Below are the distance to the site's neighbours and substitution energy for 16 point defects in crystals that contain sulfur. All values are my own calculations, done with SevenNet-l3i5+D3(BJ) in SevenNet 0.13.0.

| crystal | crystal structure | defect | mean distance to neighbours (Å) | substitution energy (eV) |
|---|---|---|---|---|
| Sn2SeS3 | R-3m | Bi-doped, cell of 24 atoms | 3.053 | 1.215 |
| In2SeS | – | Sb-doped, sheet, cell of 32 atoms | 2.830 | 1.303 |
| W2Mo2Te3S5 | P3m1 | Sb-doped, cell of 36 atoms | 2.788 | 0.195 |
| Ga3InSeS3 | P3m1 | I-doped, cell of 32 atoms | 2.750 | 0.294 |
| PtSn3Se2S6 | Cm | Cl-doped, cell of 24 atoms | 2.728 | -0.809 |
| ZrSnS4 | P-3m1 | Se-doped, cell of 36 atoms | 2.699 | 0.291 |
| ZrHfSeS3 | P3m1 | P-doped, cell of 24 atoms | 2.549 | 1.708 |
| WMoSe2S2 | P3m1 | Nb-doped, cell of 24 atoms | 2.508 | -0.503 |
| Al4Se3S | P3m1 | Cl-doped, cell of 32 atoms | 2.495 | 0.140 |
| WMoTeS3 | P3m1 | Fe-doped, cell of 24 atoms | 2.474 | 0.994 |
| PtSnSeS3 | Pm | Ti-doped, cell of 24 atoms | 2.461 | -2.474 |
| W2Mo2Se7S | Pm | P-doped, cell of 24 atoms | 2.419 | 0.505 |
| WMoTe2S2 | P3m1 | P-doped, cell of 24 atoms | 2.417 | -0.414 |
| Ga4Te2SeS | P3m1 | P-doped, cell of 32 atoms | 2.367 | 1.212 |
| Cu3PS4 | Pmn2_1 | Se-doped, cell of 32 atoms | 2.344 | 0.584 |
| Zn4Be2Se3S3 | Cm | P-doped, cell of 36 atoms | 2.256 | 2.200 |

- Set side by side, the substitution energies and distances to the site's neighbours of these crystals show no clear pattern.
- Averaged over the 4 crystals that contain tin, the substitution energy is -0.444 eV. For the rest it is 0.685 eV.
- For Bi-doped Sn2SeS3 I get a substitution energy of 1.215 eV and for P-doped Ga4Te2SeS one of 1.212 eV, so nearly the same. Their distances to the site's neighbours, 3.053 Å and 2.367 Å, are clearly apart.
- The substitution energy ranges from -2.474 eV for Ti-doped PtSnSeS3 to 2.200 eV for P-doped Zn4Be2Se3S3.

All defects here are neutral. Energies refer to atoms exchanged with the pure elements.